I ran PET-OMat-S calculations in UPET 0.3.1 for 21 crystals that contain niobium, and the table collects the resulting volume per atom and bulk modulus.

| crystal | structure | volume per atom (Å³) | bulk modulus (GPa) |
|---|---|---|---|
| Hf4NbN5 | I4/mmm | 11.548 | 261 |
| Ta7NbC2N2 | Pm | 13.783 | 243 |
| NbMoSi4 | Cmmm | 14.182 | 185 |
| TaNbWC3 | P3m1 | 11.048 | 326 |
| Ti2TaNbRu4 | P4/mmm | 15.339 | 220 |
| Nb2IrWO8 | Cmm2 | 12.009 | 218 |
| HfNb3CN3 | Amm2 | 11.393 | 260 |
| NbV4MoC6 | P-6m2 | 9.837 | 309 |
| Zr3NbC4 | Pm-3m | 12.586 | 231 |
| TaNb2C3 | P-6m2 | 11.704 | 269 |
| Sc2Nb2AgAu | P-1 | 19.600 | 102 |
| YNbCS | R3m | 15.952 | 139 |
| TiNb4N5 | C2/m | 10.788 | 273 |
| Nb4V2C3 | P-3m1 | 13.178 | 208 |
| Nb2Cu | P4/mmm | 18.278 | 145 |
| Ta4Nb4PC7 | Imm2 | 12.296 | 243 |
| Nb5WMo4 | P4/mmm | 16.968 | 215 |
| Nb3VO8 | Cmmm | 12.076 | 181 |
| Nb2AgRu3 | R-3m | 16.137 | 214 |
| Ta4NbWCN5 | Pm | 11.564 | 307 |
| TaNbP2 | P1 | 16.043 | 198 |

The bulk modulus is highest for TaNbWC3, with 326 GPa, and lowest for Sc2Nb2AgAu, with 102 GPa. On the whole, the volume per atom goes down as the bulk modulus goes up: where the bulk modulus is higher, the volume per atom is usually smaller. An example that does not fit is Ti2TaNbRu4 against Nb3VO8: 220 GPa against 181 GPa in bulk modulus, but 15.339 Å³ against 12.076 Å³ in volume per atom, so the volume per atom of Ti2TaNbRu4 is larger. The 5 crystals that contain nitrogen have a mean bulk modulus of 269 GPa, while the rest average 213 GPa. The bulk modulus is almost identical for Nb2IrWO8 (218 GPa) and Nb5WMo4 (215 GPa), while the volume per atom is quite different: 12.009 Å³ against 16.968 Å³.